### Lattice parameter a, formation energy and Fermi velocity of crystals with the half-Heusler structure

Below are 12 crystals with the half-Heusler structure. For each, lattice parameter a, formation energy and Fermi velocity were computed with PBE in CP2K 2026.2.

```
crystal  a (Å)  formation energy (eV/atom)  mean Fermi velocity (×10⁵ m/s)
VPtSi    5.827                      -0.479                             1.6
CoMoSi   5.547                      -0.151                             1.9
AlInAu   6.370                      -0.263                            11.8
NbNiSi   5.677                      -0.385                             3.1
NiIrSi   5.556                       0.058                             3.5
AlInHg   6.731                       0.165                            11.0
PtMoSi   5.925                       0.083                             2.4
CoNiSi   5.383                      -0.019                             1.9
MgCuSb   6.317                      -0.204                             6.9
MnAuSi   6.010                      -0.064                             9.3
CdCuSb   6.417                      -0.003                             8.5
TaPtSi   6.001                      -0.329                             2.5
```

Where the lattice parameter a is larger, the Fermi velocity is mostly higher too. Compare PtMoSi with NiIrSi. The lattice parameter a is 5.925 Å for PtMoSi and 5.556 Å for NiIrSi. The Fermi velocity is 2.4 ×10⁵ m/s and 3.5 ×10⁵ m/s. So PtMoSi has the larger lattice parameter a and yet the lower Fermi velocity. MnAuSi and TaPtSi have nearly the same lattice parameter a, 6.010 Å and 6.001 Å. Their Fermi velocity differs clearly, 9.3 ×10⁵ m/s against 2.5 ×10⁵ m/s. AlInHg has the largest lattice parameter a in the table, 6.731 Å. CoNiSi has the smallest lattice parameter a, 5.383 Å.